For 9 crystals that contain aluminium, the formation energy, mean nearest-neighbour distance and band gap were calculated with r2SCAN using VASP. The results are given in the table. Values of the mean atomic mass were obtained from the formula, not from the calculations.

<table>
<tr><th>crystal</th><th>formation energy (eV/atom)</th><th>mean nearest-neighbour distance (Å)</th><th>band gap (eV)</th><th>mean atomic mass (u)</th></tr>
<tr><td>Sc3AlN4 (P2/m)</td><td>-1.93</td><td>2.1660</td><td>0.64</td><td>27.23</td></tr>
<tr><td>BaTiAl2O6 (P4/mmm)</td><td>-2.87</td><td>1.9805</td><td>0.60</td><td>33.52</td></tr>
<tr><td>Ti2Al3 (R-3m)</td><td>-0.11</td><td>2.7957</td><td>0.00</td><td>35.34</td></tr>
<tr><td>LuScAl2O6 (I-42m)</td><td>-3.51</td><td>1.9301</td><td>3.46</td><td>36.99</td></tr>
<tr><td>Al2InBP4 (Cm)</td><td>-0.34</td><td>2.2077</td><td>0.75</td><td>37.94</td></tr>
<tr><td>YAl4Ni3 (Im-3m)</td><td>-0.04</td><td>2.6836</td><td>0.00</td><td>46.61</td></tr>
<tr><td>AlGa2As2P (I-4m2)</td><td>-0.53</td><td>2.4145</td><td>1.78</td><td>57.87</td></tr>
<tr><td>Al4Tl4SbAs3P4 (P3m1)</td><td>-0.17</td><td>2.5147</td><td>0.00</td><td>87.24</td></tr>
<tr><td>AlPt2Mo (Pmm2)</td><td>-0.54</td><td>2.6905</td><td>0.00</td><td>128.27</td></tr>
</table>

A larger mean nearest-neighbour distance is mostly accompanied by a smaller band gap in this table. AlGa2As2P and BaTiAl2O6 do not follow this trend. AlGa2As2P has the larger mean nearest-neighbour distance (2.4145 Å against 1.9805 Å), but its band gap is larger (1.78 eV against 0.60 eV). The mean nearest-neighbour distance ranges from 1.9301 Å for LuScAl2O6 to 2.7957 Å for Ti2Al3.